With r2SCAN+D3(BJ)-ATM in the unnamed plane-wave code, the gap between filled and empty levels, maximum atomic spin moment and substitution energy were calculated for 6 point defects in crystals that contain hafnium. The results are listed in the table.

```
crystal,crystal structure,defect,gap between filled and empty levels (eV),max. spin moment of an atom (μB),substitution energy (eV)
HfO2,P4_2/nmc,"Bi-doped, cell of 48 atoms",0.395,0.2,8.903
ZrHf2TiO8,P-42m,"Ta-doped, cell of 48 atoms",0.307,0.3,3.086
ZrHf3Se3S5,Cm,"V-doped, cell of 24 atoms",0.000,1.3,2.871
Hf3TiO8,P-43m,"Y-doped, cell of 48 atoms",0.000,0.0,2.319
HfNb3O6,R-3,"La-doped, cell of 40 atoms",0.157,0.1,1.780
HfW2O8,P-3m1,"Ta-doped, cell of 33 atoms",0.000,0.6,0.852
```

Of all entries, the substitution energy of Bi-doped HfO2 is highest (8.903 eV). That of Ta-doped HfW2O8 is lowest (0.852 eV). A tendency is seen between substitution energy and gap between filled and empty levels. Where the substitution energy is higher, the gap between filled and empty levels is mostly larger too. Against this tendency, the gap between filled and empty levels of V-doped ZrHf3Se3S5 (0.000 eV) is smaller than that of La-doped HfNb3O6 (0.157 eV), although V-doped ZrHf3Se3S5 has a higher substitution energy (2.871 eV against 1.780 eV).